**Defect formation energy and maximum gap near the Fermi level of indium interstitials**

The table collects PBE results from VASP for the defect formation energy and maximum gap near the Fermi level of 8 indium interstitials.

\begin{tabular}{lrrrr}
\hline
crystal & crystal structure & defect & defect formation energy (eV) & max. gap near the Fermi level (eV) \\
\hline
NaSrIn3P4 & P-43m & In interstitial, cell of 37 atoms & 0.9 & 0.257 \\
AlInAs2 & R3m & In interstitial, cell of 29 atoms & 3.1 & 0.255 \\
GaIn3O6 & R3 & In interstitial, cell of 41 atoms & 4.9 & 0.841 \\
Ga3InCd2O8 & R-3m & In interstitial, cell of 29 atoms & 5.0 & 0.273 \\
AlGaIn2O6 & P-6m2 & In interstitial, cell of 31 atoms & 5.7 & 1.171 \\
GaInO3 & R-3 & In interstitial, cell of 41 atoms & 5.7 & 1.126 \\
GaInN2 & R3m & In interstitial, cell of 29 atoms & 6.0 & 0.415 \\
InAlN2 & R3m & In interstitial, cell of 29 atoms & 6.8 & 0.920 \\
\hline
\end{tabular}

The maximum gap near the Fermi level ranges from 0.255 eV for the In interstitial in AlInAs2 to 1.171 eV for the In interstitial in AlGaIn2O6. Crystals with a higher defect formation energy tend to have a larger maximum gap near the Fermi level as well, although the trend is not strict. The tendency does not hold for the In interstitial in InAlN2 and the In interstitial in AlGaIn2O6. With a defect formation energy of 6.8 eV, the In interstitial in InAlN2 exceeds the In interstitial in AlGaIn2O6 (5.7 eV) in this respect, but its maximum gap near the Fermi level of 0.920 eV is smaller than that of the In interstitial in AlGaIn2O6, which is 1.171 eV. The energies given here are for neutral defects, with the pure elements as the source and sink of atoms.